The table lists band gaps for 8 crystals of two elements, calculated with mTASK in VASP. Before these calculations, each structure was relaxed with r2SCAN. Unlike the other columns, mean atomic mass is taken from the formula rather than calculated.

```
crystal    structure  mean atomic mass (u)  band gap (eV)
GaSb        wurtzite                  95.7           0.66
WP2           Cmc2_1                  81.9           0.00
Zr3As4         I-43d                  81.9           0.00
InP      zinc blende                  72.9           1.83
NbNi3         I4/mmm                  67.2           0.00
SnO2        I4_1/amd                  50.2           3.39
SnO2            Pbca                  50.2           3.04
Mg2C3           C2/m                  16.9           2.30
```

Crystals with a larger band gap mostly have a lower mean atomic mass. Compare GaSb with NbNi3. With 0.66 eV, GaSb has the larger band gap (against 0.00 eV), yet its mean atomic mass of 95.7 u is higher than the 67.2 u of NbNi3.